The table lists the formation energy, density and mean nearest-neighbour distance of 16 crystals that contain arsenic, calculated with PBEsol in VASP. The mean atomic mass is not a result of the calculations but follows directly from the chemical formula.

```
crystal       structure  formation energy (eV/atom)  mean atomic mass (u)  density (g/cm³)  mean nearest-neighbour distance (Å)
Al6GaAs7          I-4m2                      −0.416                 54.00            3.917                               2.4589
InBAsP               Pm                       0.136                 57.88            5.122                               2.1917
Ga2AsP             R-3m                      −0.058                 61.34            5.801                               2.5674
Co2Ni2As3P         Pmm2                      −0.373                 61.37            7.764                               2.3268
Al2Ga2SbAs2P       Ama2                      −0.303                 62.00            4.373                               2.4458
K2SnAs2            Ibam                      −0.392                 69.35            3.455                               2.9155
Ga3In4As2P5         R3m                      −0.247                 69.51            4.837                               2.4701
Al2In6SbAsP6         Cm                      −0.242                 70.34            4.608                               2.4628
AlIn6As2P5         I4mm                      −0.056                 72.90            5.853                               2.6254
BaZn2AsP           P3m1                      −0.654                 74.80            5.551                               2.6311
LaYCd4Co4As4         Pm                      −0.286                 86.63            8.098                               2.5268
In3CuAs2Se2       P-4m2                      −0.292                 89.47            5.676                               2.5440
Ga2In2Sb2AsP         Cm                      −0.103                 89.81            5.395                               2.5382
Ta5NbAs2P4           Cm                      −0.893                105.95           10.992                               2.5227
Cs5Cd2As3        I4/mmm                      −0.173                111.41            5.329                               3.3204
In4Sb3As            R3m                      −0.089                112.44            5.652                               2.7508
```

The formation energy ranges from −0.893 eV/atom for Ta5NbAs2P4 to 0.136 eV/atom for InBAsP. No clear relation between mean nearest-neighbour distance and formation energy is apparent in this table. The mean formation energy is −0.128 eV/atom among the 7 crystals that contain indium and −0.394 eV/atom among the remainder. For LaYCd4Co4As4 and Ta5NbAs2P4, the mean nearest-neighbour distance is almost the same (2.5268 Å versus 2.5227 Å), whereas the formation energy differs distinctly (−0.286 eV/atom versus −0.893 eV/atom).